## Table of outward shift of the neighbours, density of states near the Fermi level and defect formation energy: silicon vacancies

We calculated the outward shift of the neighbours, density of states near the Fermi level and defect formation energy of 11 silicon vacancies with r2SCAN, using the unnamed plane-wave code. The results are collected in the table.

```
crystal      crystal structure                                                defect  mean outward shift of neighbours (Å)  DOS within 0.4 eV of the Fermi level (states/eV per atom)  defect formation energy (eV)
La2CuIr4Si3              P-4m2            Si vacancy (4-fold site), cell of 29 atoms                                 0.174                                                      0.396                          2.26
RuSi                 CsCl type                          Si vacancy, cell of 31 atoms                                 0.058                                                      0.239                         -0.40
Ta2W2Si7Ge                  Cm            Si vacancy (site 3 of 7), cell of 35 atoms                                 0.002                                                      0.290                          2.58
LaFeSi                  P4/nmm                          Si vacancy, cell of 23 atoms                                -0.004                                                      0.929                          4.25
Zr2HfTiSi4                  Pm            Si vacancy (site 1 of 4), cell of 31 atoms                                -0.011                                                      0.442                          2.77
WSiGe                     C2/m                          Si vacancy, cell of 35 atoms                                -0.023                                                      0.292                          2.25
VSi2                    P6_422                          Si vacancy, cell of 26 atoms                                -0.027                                                      0.455                          2.31
TiTaSi4                   Amm2            Si vacancy (site 2 of 4), cell of 29 atoms                                -0.059                                                      0.306                         -0.67
ZrTiSi4                   Amm2            Si vacancy (site 1 of 4), cell of 29 atoms                                -0.061                                                      0.280                          1.09
Si5Ge5Pb2                 P3m1            Si vacancy (site 5 of 5), cell of 35 atoms                                -0.431                                                      0.187                         -0.28
SiGeSn                    P3m1  Si vacancy (next to 3 Si and 1 Sn), cell of 23 atoms                                -0.476                                                      0.230                          1.78
```

No crystal in the table exceeds the density of states near the Fermi level of the Si vacancy in LaFeSi, which is 0.929 states/eV per atom, and none falls below that of the Si vacancy in Si5Ge5Pb2, which is 0.187 states/eV per atom. On the whole, a higher density of states near the Fermi level goes together with a higher defect formation energy in this table. One exception is the Si vacancy in TiTaSi4. Its density of states near the Fermi level is higher than that of the Si vacancy in SiGeSn (0.306 states/eV per atom against 0.230 states/eV per atom), and still its defect formation energy, at -0.67 eV, is lower than that of the Si vacancy in SiGeSn, at 1.78 eV. All defects considered here are neutral. Their energies refer to atoms exchanged with the pure elements.